## Calculated volume per atom, net spin moment per atom outside the frozen 4f shells and formation energy for crystals that contain cobalt

The volume per atom, net spin moment per atom outside the frozen 4f shells and formation energy shown here for 15 crystals that contain cobalt were obtained by calculation, with PBE as the method and VASP as the program. The mean atomic mass comes straight from the formula and is not an outcome of the calculations.

<table>
<tr><th>crystal</th><th>structure</th><th>volume per atom (Å³)</th><th>net moment per atom, without frozen 4f (μB)</th><th>formation energy (eV/atom)</th><th>mean atomic mass (u)</th></tr>
<tr><td>Pr4CdCo</td><td>F-43m</td><td>28.56</td><td>0.00</td><td>-0.175</td><td>122</td></tr>
<tr><td>Ho2Zn12Co3Si2</td><td>R-3m</td><td>14.86</td><td>0.00</td><td>-0.254</td><td>71</td></tr>
<tr><td>Dy5In4Co2</td><td>Pbam</td><td>23.30</td><td>0.00</td><td>-0.435</td><td>126</td></tr>
<tr><td>TbAl8Co4</td><td>I4/mmm</td><td>14.32</td><td>0.00</td><td>-0.510</td><td>47</td></tr>
<tr><td>Tb4CoSb9</td><td>C2/m</td><td>26.38</td><td>0.00</td><td>-0.635</td><td>128</td></tr>
<tr><td>NdYGa2Co8</td><td>P6/mmm</td><td>14.62</td><td>0.00</td><td>-0.204</td><td>70</td></tr>
<tr><td>PrGa3Co</td><td>C2/m</td><td>18.72</td><td>0.00</td><td>-0.484</td><td>82</td></tr>
<tr><td>Dy3Co2Si2</td><td>Pbcm</td><td>18.81</td><td>0.00</td><td>-0.644</td><td>95</td></tr>
<tr><td>DyTlCo</td><td>Pnma</td><td>21.04</td><td>0.00</td><td>-0.073</td><td>142</td></tr>
<tr><td>TmV4Co4Ni4</td><td>I4/mmm</td><td>12.68</td><td>0.01</td><td>-0.105</td><td>65</td></tr>
<tr><td>TbCoIrGe2</td><td>P4/nmm</td><td>17.27</td><td>0.02</td><td>-0.620</td><td>111</td></tr>
<tr><td>Tm2Co5Sn9</td><td>I4/mmm</td><td>19.52</td><td>0.27</td><td>-0.040</td><td>106</td></tr>
<tr><td>ErCd3Co2</td><td>Cmcm</td><td>18.94</td><td>0.33</td><td>0.012</td><td>104</td></tr>
<tr><td>Tm2Co10Os3</td><td>P4/mbm</td><td>14.01</td><td>0.42</td><td>0.154</td><td>100</td></tr>
<tr><td>Tm2Ga3Co6</td><td>R-3c</td><td>14.97</td><td>0.58</td><td>-0.214</td><td>82</td></tr>
</table>

- The largest volume per atom in the table belongs to Pr4CdCo, at 28.56 Å³, and the smallest to TmV4Co4Ni4, at 12.68 Å³.
- As a rule, though not a strict one, the crystals with a larger volume per atom are also those with a higher mean atomic mass.
- The tendency does not always hold. For Pr4CdCo the volume per atom is 28.56 Å³, for DyTlCo it is 21.04 Å³. The mean atomic mass of Pr4CdCo is 122 u, which is lower than the 142 u of DyTlCo.
- Likewise, when we compare Ho2Zn12Co3Si2 with Tm2Co10Os3, Ho2Zn12Co3Si2 has the larger volume per atom of the two, at 14.86 Å³ versus 14.01 Å³, whereas its mean atomic mass, 71 u, is lower than that of Tm2Co10Os3, which is 100 u.
- The mean volume per atom is 15.29 Å³ for the 4 crystals that contain thulium and 19.71 Å³ for all the others.